Band gaps across crystals of space group P3m1 that contain nitrogen

For 10 crystals of space group P3m1 that contain nitrogen, the table gives band gaps. Everything in it was computed with rev-vdW-DF2 in VASP. The structures themselves come from an earlier relaxation with PBEsol, not with the method used here. The values for mean atomic mass follow from the formula alone and weren't calculated.

| crystal | band gap (eV) | mean atomic mass (u) |
|---|---|---|
| GaInN2 | 0.341 | 53.14 |
| ZrHf2MoN4 | 0.000 | 75.02 |
| GaAlN2 | 2.878 | 31.18 |
| Ti2Nb3CrN6 | 0.000 | 42.54 |
| Ti2Nb3VN6 | 0.000 | 42.45 |
| YGaN2 | 0.921 | 46.66 |
| ZrTi2Nb3N6 | 0.000 | 45.81 |
| YAlN2 | 1.829 | 35.98 |
| ScAlInN3 | 1.692 | 38.13 |
| Ti2Nb3WN6 | 0.000 | 53.53 |

- Split the table by whether the crystals contain aluminium: the 3 that do average 2.133 eV in band gap, the others 0.180 eV.
- Crystals with a larger band gap mostly have a lower mean atomic mass, though not in every case.
- GaInN2 doesn't fit that tendency. Its band gap is larger than that of Ti2Nb3CrN6 (0.341 eV against 0.000 eV), yet its mean atomic mass is higher (53.14 u against 42.54 u).